Table of band gap and effective hole mass for crystals that contain barium

This exercise uses 8 crystals that contain barium. Their band gap and effective hole mass come from calculations with PBEsol in FLEUR. Structure relaxation was done earlier, with PBE. The mean atomic mass needs no calculation of the crystal. The formula is enough.

| crystal | mean atomic mass (u) | band gap (eV) | hole mass (mₑ) |
|---|---|---|---|
| BaLiBi (P-62m) | 117.75 | 0.49 | 0.145 |
| Ba4PbO5 (I4/mmm) | 83.65 | 1.17 | 0.443 |
| BaSrCl2F2 (Imma) | 55.64 | 5.51 | 1.431 |
| Ba3CdF8 (Pm-3m) | 56.37 | 4.41 | 3.341 |
| Ba4TaGaO8 (C2/m) | 66.28 | 3.12 | 2.945 |
| BaLi2Se2 (I4/mmm) | 61.83 | 1.65 | 0.566 |
| BaLiPdH3 (P6_3/mmc) | 42.29 | 1.24 | 0.471 |
| Ba4SrO5 (I4/mmm) | 71.69 | 2.12 | 1.029 |

There is a trend. A larger band gap tends to go with a larger effective hole mass. The trend fails for BaSrCl2F2 and Ba3CdF8. Their band gap values are 5.51 eV and 4.41 eV. Their effective hole mass values are 1.431 mₑ and 3.341 mₑ. The effective hole mass of BaSrCl2F2 is smaller, although its band gap is larger.